Crystals of space group P-4m2: volume per atom and density

This screening covers 11 crystals of space group P-4m2. For each crystal, the volume per atom and density were computed at the revPBE level using GPAW 26.7.0.

| crystal | volume per atom (Å³) | density (g/cm³) |
|---|---|---|
| SiC3 | 8.180 | 3.254 |
| TiGeO4 | 10.691 | 4.776 |
| HfGeO4 | 11.136 | 7.831 |
| ZrGeO4 | 11.204 | 5.628 |
| GeSnO4 | 11.473 | 6.159 |
| GaAlN2 | 11.593 | 4.466 |
| Si11Ge | 21.041 | 2.509 |
| Al2AsP | 22.547 | 2.943 |
| Si3Pb | 25.331 | 4.777 |
| SiGe2Sn | 26.194 | 4.629 |
| Cd2SeS | 28.488 | 4.894 |

- Within this set, the density does not follow the volume per atom in any evident way.
- To obtain the density, the mean atomic mass in u is divided by the volume per atom in Å³. Multiplying the result by 1.6605 gives the density in g/cm³.
- Of the crystals listed, 4 contain oxygen. These have a mean density of 6.098 g/cm³, compared with 3.925 g/cm³ for the remainder.
- The density of HfGeO4 is the highest in this set, at 7.831 g/cm³. At the other end, Si11Ge has a density of 2.509 g/cm³.

Densities obtained with revPBE are usually slightly too low. The reason is that revPBE gives volumes slightly larger than measured.